**Calculated maximum atomic spin moments for crystals that contain copper**

For 8 crystals that contain copper, the table gives the maximum atomic spin moments. These values come from calculations with r2SCAN, carried out in VASP. The crystal structures were relaxed beforehand with PBEsol. The mean atomic mass is not a calculated result. It follows directly from the formula.

```
crystal     structure  max. spin moment of an atom (μB)  mean atomic mass (u)
ZnCuF4           Cmmm                              0.81                    34
CuAs2O4      P4_2/mbc                              0.67                    40
CoCuRh4O8       F-43m                              2.57                    47
Mn2AlCu          Pmmm                              3.26                    50
Co5Ni2Cu         P3m1                              1.90                    59
CoNi2Cu2       I4/mmm                              1.90                    61
CoCu3      Cu3Au type                              1.74                    62
LaCoCuSi2       I-4m2                              1.38                    64
```

No crystal in the table exceeds Mn2AlCu in maximum atomic spin moment, which reaches 3.26 μB there, and none falls below CuAs2O4, at 0.67 μB. Between the maximum atomic spin moment and the mean atomic mass there is no clear relation in this table.